For 7 films that contain selenium I calculated the minimum direct gap and surface energy with PBE, using ABINIT. The results are in the table.

```
crystal           crystal structure    film  minimum direct gap (eV)  surface energy (J/m²)
Li4SeS(11-20)                  R-3m  10.4 Å                    3.129                  0.447
SiSe2(110)                    I-42d  10.6 Å                    1.946                  0.446
Zn3Se2S(11-20)                 P3m1   6.0 Å                    2.063                  0.356
Pb5Te2Se3(100)                 C2/m  12.9 Å                    0.668                  0.327
ZnCdHgSe3(11-20)               P3m1   6.4 Å                    1.227                  0.221
Sc2GeTe3Se(010)                Imm2   5.9 Å                    1.021                  0.171
Hg2SeS(10-10)                P6_3mc  11.3 Å                    0.254                  0.166
```

The smallest minimum direct gap belonged to Hg2SeS(10-10) (0.254 eV) and the largest minimum direct gap to Li4SeS(11-20) (3.129 eV). Crystals with a larger minimum direct gap mostly had a higher surface energy as well. This did not hold for Zn3Se2S(11-20) compared with SiSe2(110). With a larger minimum direct gap of 2.063 eV against 1.946 eV, Zn3Se2S(11-20) still had a lower surface energy, 0.356 J/m² against 0.446 J/m².